## Computed volume per atom and density of selected crystals of space group P4mm

This table collects calculated volume per atom and density for 6 crystals of space group P4mm. The calculations were carried out in the unnamed plane-wave code with PBE. Unlike the other columns, the mean atomic mass comes straight from the formula rather than from the calculations.

```
crystal  volume per atom (Å³)  density (g/cm³)  mean atomic mass (u)
TiAl3                   15.73            3.400                  32.2
PbTe                    32.13            8.652                 167.4
Be3S5                   22.40            1.736                  23.4
HgPt3Ru                 24.79           11.880                 177.4
KNaBe3                  19.13            1.547                  17.8
Mn2Te3S                 27.45            5.291                  87.5
```

The volume per atom is largest for PbTe, at 32.13 Å³, and smallest for TiAl3, at 15.73 Å³. In most cases a higher density goes with a larger volume per atom. One exception concerns TiAl3 and Be3S5. The density is higher for TiAl3 (3.400 g/cm³) than for Be3S5 (1.736 g/cm³), while the volume per atom of TiAl3, at 15.73 Å³, is smaller than that of Be3S5, at 22.40 Å³. The density of a crystal can be found by dividing its mean atomic mass by its volume per atom. If the mass is in u and the volume in Å³, the result is multiplied by 1.6605 to convert it to g/cm³.